Table of density and volume per atom for crystals that contain tellurium

Here are density and volume per atom for 12 crystals that contain tellurium. The calculations used MACE-MPA-0 and were carried out in MACE. Unlike the other columns, the mean atomic mass needs no calculation. It is fixed by the formula.

| crystal | density (g/cm³) | volume per atom (Å³) | mean atomic mass (u) |
|---|---|---|---|
| Be4CdTeS4 (R3m) | 3.668 | 18.3 | 40.43 |
| MoTe2O9 (P-3m1) | 4.880 | 14.0 | 41.26 |
| Mg2TeSe (I-42d) | 3.491 | 30.3 | 63.80 |
| Sr2TeS (R-3m) | 4.264 | 32.6 | 83.72 |
| CaTe (NiAs type) | 4.194 | 33.2 | 83.84 |
| LaTeCl (Pnma) | 5.820 | 28.7 | 100.65 |
| Cd3Te2Se (C222) | 6.134 | 30.3 | 111.90 |
| ZnHgTeSe (P3m1) | 6.494 | 30.2 | 118.14 |
| CrReTe6 (P4/m) | 6.513 | 32.0 | 125.48 |
| Hg4Te2SeS (R3m) | 7.334 | 33.1 | 146.07 |
| Hg4PbTe4Se (R3m) | 6.997 | 37.9 | 159.89 |
| HgTe (P3_221) | 8.164 | 33.4 | 164.09 |

The volume per atom ranges from 14.0 Å³ for MoTe2O9 to 37.9 Å³ for Hg4PbTe4Se. Where the volume per atom is larger, the mean atomic mass is usually higher too. Sr2TeS and ZnHgTeSe are one exception to this. The volume per atom of Sr2TeS is larger (32.6 Å³ against 30.2 Å³). Its mean atomic mass is lower (83.72 u against 118.14 u).